Calculated values of band gaps: crystals of four elements

The table lists the band gaps of 17 crystals of four elements, calculated with PBE+D3(BJ) in Quantum ESPRESSO. The geometries come from an earlier relaxation with PBEsol. The mean atomic mass given for each crystal follows from its formula alone.

```
crystal	structure	band gap (eV)	mean atomic mass (u)
RbNaH2O2	Pm	2.66	24
CuSbC2O6	R-3	1.06	31
LaCuC2O6	R-3	1.18	32
RbSO2F	P2_1/m	4.17	34
LuAlGa2O6	Cm	2.97	44
AlGa2InP4	P-4m2	1.44	51
LiBTeSe	Pmm2	0.00	56
Al3Ga3Sb2As4	P3m1	0.00	69
Al2GaIn2As5	Pm	0.44	73
MgZn2CdSe4	Pm	1.32	73
Be3CdTe3Se	Pmm2	2.07	75
AlGaIn2Se6	Cm	0.65	80
GaInSbP	P3m1	0.00	84
Sn2P2IBr	Cm	0.41	84
Ga3InSb2As2	Pm	0.00	90
GeSb2Te2Se2	R-3m	0.00	104
GaInBiP	P3m1	0.00	106
```

On the whole, the band gap tends to be smaller where the mean atomic mass is higher. The tendency does not hold for AlGaIn2Se6 and LiBTeSe. Although AlGaIn2Se6 has a higher mean atomic mass (80 u, against 56 u for LiBTeSe), its band gap of 0.65 eV is larger than the 0.00 eV of LiBTeSe. Crystals that contain oxygen, of which there are 5, have a mean band gap of 2.41 eV. The rest average 0.53 eV.

Measured band gaps are generally larger than those obtained with PBE+D3(BJ).